Crystals of space group Pmm2 and their calculated density, minimum direct gap and mean nearest-neighbour distance

For 10 crystals of space group Pmm2, the density, minimum direct gap and mean nearest-neighbour distance were calculated with r2SCAN+rVV10 using the unnamed plane-wave code, and the results are collected in the table below.

```
crystal     density (g/cm³)  minimum direct gap (eV)  mean nearest-neighbour distance (Å)
ZrHf3O8                9.46                     5.08                                 2.06
HfTiPb2O6              9.12                     2.73                                 2.04
TaPb2BiO6              9.08                     1.80                                 2.08
ZrSn2Pb3O9             8.73                     2.83                                 2.13
ZrTi2Pb3O9             7.91                     2.64                                 2.02
Sr2NbBiO6              5.76                     2.40                                 2.09
SrCaTi2O6              4.54                     2.67                                 2.03
AlGaAsP                3.93                     1.74                                 2.40
Ti2BrN2Cl              3.80                     0.89                                 2.17
Al2B2AsN3              2.88                     1.51                                 1.68
```

Among these crystals, the minimum direct gap is largest for ZrHf3O8 (5.08 eV) and smallest for Ti2BrN2Cl (0.89 eV). Crystals with a higher density tend to have a larger minimum direct gap as well, although the relation is not strict. TaPb2BiO6 departs from this tendency: its density is higher than that of SrCaTi2O6 (9.08 g/cm³ against 4.54 g/cm³), yet its minimum direct gap is smaller (1.80 eV against 2.67 eV). A mean minimum direct gap of 3.52 eV is found for the 3 crystals that contain zirconium, compared with 1.96 eV for the rest of the table.